# Selected crystals of space group P-1 and their calculated volume per atom and maximum atomic spin moment

For 14 crystals of space group P-1, the volume per atom and maximum atomic spin moment given here were obtained from calculations with PBE, performed in VASP.

<table>
<tr><th>crystal</th><th>volume per atom (Å³)</th><th>max. spin moment of an atom (μB)</th></tr>
<tr><td>MnAlO3</td><td>9.7</td><td>3.5</td></tr>
<tr><td>CuWO4</td><td>11.9</td><td>0.6</td></tr>
<tr><td>BaFe2P2O8</td><td>12.7</td><td>3.6</td></tr>
<tr><td>V2PbP4O14</td><td>12.9</td><td>1.9</td></tr>
<tr><td>V2HgP4O14</td><td>12.9</td><td>1.4</td></tr>
<tr><td>Hf3FeNi6</td><td>13.5</td><td>0.7</td></tr>
<tr><td>Mn2FeSi12</td><td>14.5</td><td>1.5</td></tr>
<tr><td>Mg3Al2Fe4</td><td>14.9</td><td>2.1</td></tr>
<tr><td>Fe2OsSi2P10</td><td>15.1</td><td>0.0</td></tr>
<tr><td>FeRe3As10</td><td>18.4</td><td>0.9</td></tr>
<tr><td>KBa3Cr8As8</td><td>21.4</td><td>2.5</td></tr>
<tr><td>Cr3SnAs7</td><td>21.9</td><td>3.2</td></tr>
<tr><td>Mn3PdSb12</td><td>25.9</td><td>2.4</td></tr>
<tr><td>Ba3Mn4Bi8</td><td>31.7</td><td>3.7</td></tr>
</table>

The values given here reveal no systematic dependence of the volume per atom on the maximum atomic spin moment. The volume per atom ranges from 9.7 Å³ for MnAlO3 to 31.7 Å³ for Ba3Mn4Bi8.

With PBE, computed volumes tend to exceed the measured ones slightly, which makes the densities slightly too low.